**Summary of mean nearest-neighbour distance, density of states near the Fermi level and surface energy in films with (010) faces that contain tin**

r2SCAN calculations in the unnamed code give the mean nearest-neighbour distance, density of states near the Fermi level and surface energy shown below for 10 films with (010) faces that contain tin.

| crystal | crystal structure | film | mean nearest-neighbour distance (Å) | DOS within 0.2 eV of the Fermi level (states/eV per atom) | surface energy (J/m²) |
|---|---|---|---|---|---|
| Ni3Ag2Sn2(010) | Cm | 4.0 Å | 2.451 | 0.86 | 1.1 |
| Ni3Sn3Bi(010) | Cm | 6.1 Å | 2.556 | 0.60 | 1.0 |
| Nb2VSn(010) | Ama2 | 7.3 Å | 2.562 | 1.01 | 2.1 |
| Cu2SnTe3(010) | Imm2 | 19.3 Å | 2.586 | 0.08 | 0.3 |
| Cu3AuSn4(010) | C2/m | 10.7 Å | 2.590 | 0.32 | 0.8 |
| VSn2(010) | Fddd | 9.5 Å | 2.642 | 0.67 | 1.1 |
| SiSn2Pb(010) | P2_1/m | 6.7 Å | 2.701 | 0.38 | 0.6 |
| AuPtSn8(010) | C222 | 11.8 Å | 2.780 | 0.44 | 0.4 |
| Na6ZnSn2(010) | C2/m | 8.2 Å | 2.903 | 0.36 | 0.5 |
| InSn(010) | Cmme | 9.3 Å | 3.191 | 0.47 | 0.4 |

Crystals whose surface energy is higher tend to have a higher density of states near the Fermi level as well. One case against the tendency is Cu3AuSn4(010) versus InSn(010): surface energy 0.8 J/m² against 0.4 J/m², but density of states near the Fermi level 0.32 states/eV per atom against 0.47 states/eV per atom, so the density of states near the Fermi level of Cu3AuSn4(010) is lower. With 2.1 J/m², Nb2VSn(010) tops the table in surface energy. At the bottom is Cu2SnTe3(010), with 0.3 J/m².